## Table of maximum gap near the Fermi level and defect formation energy across point defects in crystals that contain carbon

For 9 point defects in crystals that contain carbon we calculated the maximum gap near the Fermi level and defect formation energy with PBE, using ABINIT 10.8.3. The results are collected in the table below.

```
crystal,crystal structure,defect,max. gap near the Fermi level (eV),defect formation energy (eV)
SnC,wurtzite,"Sn-on-C antisite, cell of 36 atoms",0.346,1.3
VGaC2,R3m,"C vacancy (next to 1 Ga and 3 V), cell of 27 atoms",0.308,1.5
Zn3CS,R32,"C interstitial, cell of 31 atoms",0.655,1.6
SiC2,P3m1,"C vacancy (site 1 of 4), −1.2% biaxial strain in the (0001) plane, cell of 23 atoms",0.337,1.8
PbCO4,I4_1md,"O vacancy (1-fold site), cell of 23 atoms",1.176,3.3
SiCO4,C222_1,"O vacancy (site 2 of 2), cell of 23 atoms",5.879,4.1
SiC,wurtzite,"C vacancy, cell of 35 atoms",1.458,4.7
HfSiC2,P3m1,"C-on-Si antisite (site 2 of 3), cell of 36 atoms",0.549,5.0
Si5SnC6,P31m,"Si vacancy (site 1 of 2), cell of 35 atoms",1.464,7.8
```

Sorting by defect formation energy and by maximum gap near the Fermi level gives broadly similar orders, since crystals with a higher defect formation energy tend to have a larger maximum gap near the Fermi level. The C-on-Si antisite in HfSiC2 and the O vacancy in PbCO4 go against this tendency. The defect formation energy of the C-on-Si antisite in HfSiC2 (5.0 eV) is higher than that of the O vacancy in PbCO4 (3.3 eV), yet its maximum gap near the Fermi level (0.549 eV) is smaller than the maximum gap near the Fermi level of the O vacancy in PbCO4 (1.176 eV).